Maximum atomic spin moment and gap between filled and empty levels of point defects in crystals that contain fluorine

For 14 point defects in crystals that contain fluorine, maximum atomic spin moment and gap between filled and empty levels were computed. The method was PBE, and the program was GPAW 26.7.0. The table shows the results. The crystal structures were relaxed beforehand with PBEsol, a different method.

| crystal | crystal structure | defect | max. spin moment of an atom (μB) | gap between filled and empty levels (eV) |
|---|---|---|---|---|
| AlTlF4 | P4/mmm | 3.12% O | 0.4 | 0.00 |
| KBe2BO3F2 | R32 | F vacancy, cell of 35 atoms | 0.1 | 0.63 |
| LuSc2F9 | Cmmm | Lu interstitial, cell of 25 atoms | 0.2 | 0.47 |
| BaSrLi2F6 | P4/mmm | 25% Cd | 0.2 | 0.07 |
| Tl2SiF6 | Fm-3m | Pb-doped, cell of 36 atoms | 0.2 | 0.34 |
| LiNbF6 | R-3 | Mo-doped, cell of 32 atoms | 0.8 | 0.17 |
| PbF2 | R-3m | Se-doped, −3% biaxial strain in the (111) plane, cell of 24 atoms | 0.3 | 0.00 |
| CdSnF6 | R-3 | Cd-on-Sn antisite, +1.2% biaxial strain in the (0001) plane, cell of 32 atoms | 0.3 | 0.04 |
| KMgF3 | cubic perovskite | Sb-doped, cell of 40 atoms | 0.3 | 0.00 |
| PbBrF | P4/nmm | S-doped, cell of 24 atoms | 0.4 | 0.25 |
| SrF2 | Pnma | S-doped, cell of 24 atoms | 0.4 | 0.50 |
| CaF2 | Pnma | Ca vacancy, cell of 23 atoms | 0.3 | 0.00 |
| Y3SiF5 | P-62m | Y vacancy, cell of 26 atoms | 0.1 | 0.00 |
| SrCaF4 | R-3m | F interstitial, cell of 25 atoms | 0.4 | 0.40 |

The gap between filled and empty levels varies without clear relation to the maximum atomic spin moment.